### Lattice parameter a and band gap of crystals of space group P-43m that contain nitrogen

Listed here are 11 crystals of space group P-43m that contain nitrogen together with their lattice parameter a and band gap. The calculations used LDA as implemented in SIESTA 5.4.2. The column of mean atomic mass is taken from the formulas alone.

```
crystal,a (Å),band gap (eV),mean atomic mass (u)
In4As3N,5.79,0.000,87.3
Ga4As3N,5.35,0.000,64.7
In4AsN3,5.25,0.000,72.0
In4PN3,5.20,0.000,66.5
Ga4P3N,5.18,0.000,48.2
ScIn3N4,4.93,1.324,55.7
LiZnN,4.88,1.125,28.8
Sc3InN4,4.84,2.314,38.2
Ga4PN3,4.72,0.000,44.0
Sc3AlN4,4.69,2.514,27.2
ScAl3N4,4.46,3.174,22.7
```

Lattice parameter a ranges from 4.46 Å for ScAl3N4 up to 5.79 Å for In4As3N. On the whole, mean atomic mass follows lattice parameter a: where the lattice parameter a is larger, the mean atomic mass tends to be higher.

The trend does not hold for LiZnN and Ga4PN3. Although the lattice parameter a of LiZnN is larger (4.88 Å versus 4.72 Å), its mean atomic mass is lower (28.8 u versus 44.0 u). Similar lattice parameters a (4.93 Å for ScIn3N4, 4.88 Å for LiZnN) do not bring similar mean atomic masses here: 55.7 u against 28.8 u. The mean lattice parameter a is 5.46 Å among the 3 crystals that contain arsenic and 4.86 Å among the others.